### Germanium vacancies in crystals that contain carbon and their outward shift of the neighbours and maximum shift of a host atom

The table lists the outward shift of the neighbours and maximum shift of a host atom of 7 germanium vacancies in crystals that contain carbon. All values were calculated with SevenNet-l3i5 in SevenNet 0.13.0.

| crystal | crystal structure | defect | mean outward shift of neighbours (Å) | max. shift of a host atom (Å) |
|---|---|---|---|---|
| Ge7C | P-43m | Ge vacancy (next to 4 Ge), cell of 31 atoms | −0.442 | 0.54 |
| Ge5C | I-4m2 | Ge vacancy (site 1 of 3), cell of 29 atoms | −0.429 | 0.51 |
| Si4GeC3 | P-43m | Ge vacancy, cell of 63 atoms | −0.504 | 0.50 |
| Si3Ge2C | P3m1 | Ge vacancy (site 1 of 4), cell of 35 atoms | −0.446 | 0.47 |
| Si2GeSnC2 | P3m1 | Ge vacancy, cell of 23 atoms | −0.406 | 0.44 |
| GeC | P6_3mc | Ge vacancy (site 1 of 2), −2% biaxial strain in the (0001) plane, cell of 31 atoms | 0.288 | 0.34 |
| Si4Ge3C | R3m | Ge vacancy (site 2 of 3), cell of 31 atoms | −0.293 | 0.32 |

Crystals with a larger outward shift of the neighbours mostly have a smaller maximum shift of a host atom. The Ge vacancy in Ge7C and the Ge vacancy in Si4GeC3 break the pattern. The outward shift of the neighbours is −0.442 Å for the Ge vacancy in Ge7C and −0.504 Å for the Ge vacancy in Si4GeC3. The maximum shift of a host atom is 0.54 Å for the Ge vacancy in Ge7C and 0.50 Å for the Ge vacancy in Si4GeC3, so that of the Ge vacancy in Ge7C is larger.